# Calculated formation energy and mean nearest-neighbour distance of crystals of space group P-6m2 that contain gold

Calculations with r2SCAN in the unnamed plane-wave code provided the formation energy and mean nearest-neighbour distance of the 10 crystals of space group P-6m2 that contain gold in the table.

| crystal | formation energy (eV/atom) | mean nearest-neighbour distance (Å) |
|---|---|---|
| In2AuSn | -0.0102 | 2.94 |
| Th2Au3Pt | -0.8667 | 2.88 |
| Th2AlAu3 | -0.6942 | 2.88 |
| AgAu2Sn | 0.0043 | 2.80 |
| InCuAu2 | 0.0300 | 2.74 |
| Cu3Au3Sn2 | 0.0468 | 2.73 |
| AuPd2Sn | -0.2053 | 2.70 |
| CuAuSn2 | -0.0765 | 2.65 |
| Th2Co3Au | -0.1396 | 2.64 |
| ScAuSi | -0.8192 | 2.61 |

Of the crystals in the table, In2AuSn has the largest mean nearest-neighbour distance (2.94 Å) and ScAuSi the smallest mean nearest-neighbour distance (2.61 Å). No clear relation between the mean nearest-neighbour distance and the formation energy is apparent in this table.